Distance to the site's neighbours and change in volume per atom of antimony-doped crystals

For each of 12 antimony-doped crystals, the distance to the site's neighbours and change in volume per atom were calculated using GFN1-xTB as implemented in tblite, and the results are collected in the following table.

| crystal | crystal structure | defect | mean distance to neighbours (Å) | change in volume (%) |
|---|---|---|---|---|
| WS2 | P6_3/mmc | Sb-doped, cell of 24 atoms | 2.55 | 2.531 |
| GeSn | P3m1 | Sb-doped, cell of 24 atoms | 2.71 | 1.300 |
| In2AsP | Pmn2_1 | Sb-doped, cell of 32 atoms | 2.79 | 1.065 |
| SiGe5 | Imm2 | Sb-doped, +1% biaxial strain in the (001) plane, cell of 30 atoms | 2.66 | 0.891 |
| SiGe | Imm2 | Sb-doped, cell of 32 atoms | 2.64 | 0.640 |
| Si | P6_3/mmc | Sb-doped, −1.5% biaxial strain in the (0001) plane, cell of 36 atoms | 2.61 | 0.627 |
| Si2Ge3Sn | Imm2 | Sb-doped, +2.4% biaxial strain in the (001) plane, cell of 30 atoms | 2.72 | 0.143 |
| Si3Sn | P3m1 | Sb-doped, cell of 36 atoms | 2.62 | -0.214 |
| Si2GeSn | R3m | Sb-doped, cell of 28 atoms | 2.63 | -0.384 |
| Si7Ge3Sn2 | P3m1 | Sb-doped, cell of 36 atoms | 2.62 | -0.444 |
| Si5Sn | Imm2 | Sb-doped, cell of 30 atoms | 2.66 | -0.527 |
| Nb | bcc | Sb-doped, cell of 54 atoms | 2.96 | -1.643 |

The change in volume per atom and the distance to the site's neighbours do not appear to be correlated in any obvious way for these crystals.